## Crystals of space group P-4m2: formation energy and Debye temperature

The table covers 16 crystals of space group P-4m2. Its columns give the formation energy and Debye temperature, computed with PET-MAD-S 1.6 in UPET.

| crystal | formation energy (eV/atom) | elastic Debye temperature (K) |
|---|---|---|
| NbV5Sn2 | -0.0981 | 331.4 |
| Nb6AlGa | -0.2384 | 333.8 |
| Sr2CdSe2F2 | -2.7309 | 278.3 |
| Si3Ge | 0.0037 | 490.2 |
| Al3Ga3Cu2 | 0.0191 | 254.5 |
| Si2GeC | 0.2150 | 583.2 |
| NaIn3Sb2Te2 | -0.4913 | 113.0 |
| AlGa3Sb4 | -0.2417 | 248.6 |
| HgCdSe2 | -0.5098 | 156.2 |
| PtIrMo6 | -0.0949 | 328.6 |
| Ca3Hf3Si2C2 | -0.2755 | 403.1 |
| Al4Sb3As | -0.3272 | 300.7 |
| AlIrMo6 | -0.1834 | 421.6 |
| Cu2NF | -0.2271 | 202.9 |
| AgInTe2 | -0.3732 | 150.4 |
| WSiC2 | 0.3645 | 439.5 |

Of all the crystals here, Si2GeC has the highest Debye temperature: 583.2 K. At the other end sits NaIn3Sb2Te2, with 113.0 K. Here Debye temperature and formation energy mostly rise together. A higher Debye temperature usually comes with a higher formation energy. Compare Ca3Hf3Si2C2 and Al3Ga3Cu2. Ca3Hf3Si2C2 has the higher Debye temperature, 403.1 K against 254.5 K. But its formation energy, -0.2755 eV/atom, is lower than the 0.0191 eV/atom of Al3Ga3Cu2.